Calculations with PBEsol in CP2K give the volume per atom, lattice parameter c and density listed below for 6 crystals of space group P-6m2 that contain gold.

```
crystal     volume per atom (Å³)   c (Å)  density (g/cm³)
Au2PdSn                     20.7  5.4212           12.419
AgAu2Sn                     21.6  5.3766           11.907
InAu2Sn                     22.5  5.5638           11.578
In2Cu2AgAu                  17.1  5.5409           10.702
RbIn6Au4                    23.1  4.4346           10.193
In2AgAuSn2                  23.4  6.5861            9.148
```

The density ranges from 9.148 g/cm³ for In2AgAuSn2 to 12.419 g/cm³ for Au2PdSn. As a general tendency, the volume per atom is smaller where the density is higher. An exception is found in AgAu2Sn and In2Cu2AgAu: although the density of AgAu2Sn is higher (11.907 g/cm³ against 10.702 g/cm³), its volume per atom is larger than that of In2Cu2AgAu (21.6 Å³ against 17.1 Å³). That AgAu2Sn is denser than In2Cu2AgAu while having the larger volume per atom is explained by its heavier atoms: the mean atomic mass is 155.13 u for AgAu2Sn and 110.26 u for In2Cu2AgAu.